The table below lists the electron affinity, ionisation energy and minimum direct gap of 8 films with (100) faces that contain oxygen, all calculated with PBE in CP2K 2026.2. These calculations start from structures relaxed with LDA, not with the method used for the properties themselves.

```json
[
  {"crystal": "ZrTi3O8(100)", "crystal structure": "Cmmm", "film": "9.7 Å", "electron affinity (eV)": 5.6, "ionisation energy (eV)": 7.2, "minimum direct gap (eV)": 1.6},
  {"crystal": "HfTiO4(100)", "crystal structure": "I-4m2", "film": "5.8 Å", "electron affinity (eV)": 4.0, "ionisation energy (eV)": 6.6, "minimum direct gap (eV)": 2.9},
  {"crystal": "Zr2TeSO2(100)", "crystal structure": "P2_1", "film": "5.8 Å", "electron affinity (eV)": 4.0, "ionisation energy (eV)": 5.0, "minimum direct gap (eV)": 1.0},
  {"crystal": "SrTiO3(100)", "crystal structure": "I4/mcm", "film": "8.2 Å", "electron affinity (eV)": 3.7, "ionisation energy (eV)": 6.3, "minimum direct gap (eV)": 2.5},
  {"crystal": "Li3AlGa2O6(100)", "crystal structure": "C2/m", "film": "12.9 Å", "electron affinity (eV)": 3.0, "ionisation energy (eV)": 5.2, "minimum direct gap (eV)": 2.2},
  {"crystal": "ZrHfO4(100)", "crystal structure": "Pmmn", "film": "7.1 Å", "electron affinity (eV)": 2.3, "ionisation energy (eV)": 5.8, "minimum direct gap (eV)": 3.6},
  {"crystal": "LaLuO3(100)", "crystal structure": "Pnma", "film": "11.8 Å", "electron affinity (eV)": 2.0, "ionisation energy (eV)": 5.2, "minimum direct gap (eV)": 3.1},
  {"crystal": "HfO2(100)", "crystal structure": "P4_2/nmc", "film": "14.1 Å", "electron affinity (eV)": 1.9, "ionisation energy (eV)": 5.8, "minimum direct gap (eV)": 4.0}
]
```

The largest minimum direct gap in the table belongs to HfO2(100) (4.0 eV), the smallest to Zr2TeSO2(100) (1.0 eV). The minimum direct gap and the electron affinity run roughly against each other: a larger minimum direct gap usually comes with a smaller electron affinity. The trend does not hold for HfTiO4(100) and Li3AlGa2O6(100). With 2.9 eV, HfTiO4(100) has the larger minimum direct gap (against 2.2 eV for Li3AlGa2O6(100)), but its electron affinity is larger: 4.0 eV against 3.0 eV. If we separate the 3 crystals that contain hafnium from the others, their mean minimum direct gap is 3.5 eV against 2.1 eV.